The following table holds calculated values. It gives the change in volume per atom, distance to the site's neighbours, gap between filled and empty levels and substitution energy for 12 carbon-doped crystals that contain silicon. The calculations used r2SCAN in the unnamed code.

```
crystal,crystal structure,defect,change in volume (%),mean distance to neighbours (Å),gap between filled and empty levels (eV),substitution energy (eV)
SiGe,R-3m,"C-doped, cell of 28 atoms",-4.40,2.042,0.7,1.5
Si,Ia-3,"C-doped, cell of 64 atoms",-1.89,2.008,0.0,1.5
SiGe2Sn,P-4m2,"C-doped, cell of 32 atoms",-3.80,2.138,0.1,1.8
Si5Ge4Sn,Imm2,"C-doped, cell of 50 atoms",-2.33,2.080,0.3,2.2
SiGe5N8,Pm,"C-doped, cell of 28 atoms",1.23,1.895,1.3,2.5
Hg2SiGeP4,I-4,"C-doped, cell of 40 atoms",-2.32,2.088,0.0,2.6
Si3Ge3N8,P-6,"C-doped, cell of 42 atoms",0.90,1.852,1.4,3.1
Si5GeN8,Pm,"C-doped, cell of 42 atoms",0.89,1.813,1.3,3.4
CdSiN2,Pna2_1,"C-doped, cell of 32 atoms",0.96,1.840,0.5,3.4
Si3N4,P6_3/m,"C-doped, cell of 42 atoms",0.97,1.810,1.7,3.5
Si2GeN4,Imma,"C-doped, cell of 28 atoms",1.21,1.943,0.1,3.8
SiO2,P4_2/mnm,"C-doped, cell of 48 atoms",1.38,1.896,3.5,9.1
```

Where the gap between filled and empty levels is larger, the distance to the site's neighbours is usually smaller. Compare C-doped SiO2 with C-doped Si5GeN8. The gap between filled and empty levels is larger for C-doped SiO2 (3.5 eV against 1.3 eV). The distance to the site's neighbours is larger for C-doped SiO2 (1.896 Å against 1.813 Å). This runs against the tendency.